The table below lists minimum direct gap and electron affinity for 7 films with (110) faces. All values were calculated at the PBEsol level with Quantum ESPRESSO. Structures were taken from a prior relaxation with r2SCAN.

| crystal | crystal structure | film | minimum direct gap (eV) | electron affinity (eV) |
|---|---|---|---|---|
| SrC2(110) | I4/mmm | 5.8 Å | 2.549 | 2.776 |
| NaNO2(110) | Imm2 | 15.2 Å | 2.393 | 3.329 |
| SiO2(110) | C222_1 | 8.8 Å | 2.791 | 4.252 |
| NaH(110) | rock salt | 6.8 Å | 3.577 | 1.348 |
| AlSb(110) | zinc blende | 11.0 Å | 1.192 | 4.336 |
| BeS(110) | zinc blende | 20.7 Å | 3.116 | 3.722 |
| AlAs(110) | zinc blende | 8.1 Å | 1.618 | 4.259 |

The electron affinity and the minimum direct gap broadly move in opposite directions: a larger electron affinity usually comes with a smaller minimum direct gap. The tendency does not hold for SiO2(110) compared with NaNO2(110). With a larger electron affinity (4.252 eV, against 3.329 eV for NaNO2(110)), SiO2(110) has a larger minimum direct gap, 2.791 eV against 2.393 eV.

A further exception is BeS(110). Its electron affinity is larger than that of SrC2(110) (3.722 eV against 2.776 eV), yet its minimum direct gap is larger (3.116 eV against 2.549 eV). The electron affinity ranges from 1.348 eV for NaH(110) to 4.336 eV for AlSb(110). The electron affinity of SiO2(110) (4.252 eV) is close to that of AlSb(110) (4.336 eV), while their minimum direct gaps differ markedly: 2.791 eV against 1.192 eV.